### Formation energy and net spin moment per atom across a set of crystals that contain platinum

None of the values in this table are measured. The formation energy and net spin moment per atom of these 12 crystals that contain platinum come from PBE calculations carried out in VASP 6.6.1. One column is not a result of the calculations at all: the mean atomic mass is given by the formula.

| crystal | structure | mean atomic mass (u) | formation energy (eV/atom) | net moment per atom (μB) |
|---|---|---|---|---|
| Al5CoNi2PtRu | Amm2 | 60.74 | -0.724 | 0.11 |
| Co3PtSiGe | Pm | 78.77 | -0.293 | 0.31 |
| Sc5Al7Co3Pt6 | P-6 | 83.85 | -0.787 | 0.00 |
| Fe5Co3Pt2 | P4/mmm | 84.62 | -0.111 | 2.02 |
| MnCo4Pd2Pt | Pmmm | 87.32 | 0.030 | 1.44 |
| LaNi4Pt | Cmmm | 94.79 | -0.458 | 0.21 |
| FeNi4Pt2 | R-3m | 97.25 | -0.010 | 0.86 |
| MnFeNi3Pt3 | P-4m2 | 109.01 | -0.242 | 1.25 |
| Co3Ni2Pt3 | R3m | 109.93 | 0.024 | 0.94 |
| Fe3PtSb12 | R-3 | 113.98 | -0.133 | 0.12 |
| FeCo3Pt3Mo | P-4m2 | 114.23 | -0.121 | 0.90 |
| FeCo2Pt3 | Pmmm | 126.49 | -0.137 | 1.31 |

- Of all the crystals listed, MnCo4Pd2Pt has the highest formation energy (0.030 eV/atom) and Sc5Al7Co3Pt6 the lowest (-0.787 eV/atom).
- You will see that formation energy and net spin moment per atom tend to rise together: where the formation energy is higher, the net spin moment per atom is mostly larger as well.
- FeNi4Pt2 and FeCo2Pt3 run against this: FeNi4Pt2 has the higher formation energy (-0.010 eV/atom against -0.137 eV/atom), yet its net spin moment per atom is smaller (0.86 μB against 1.31 μB).
- The 6 crystals that contain iron have a mean formation energy of -0.126 eV/atom. For the others the mean is -0.368 eV/atom.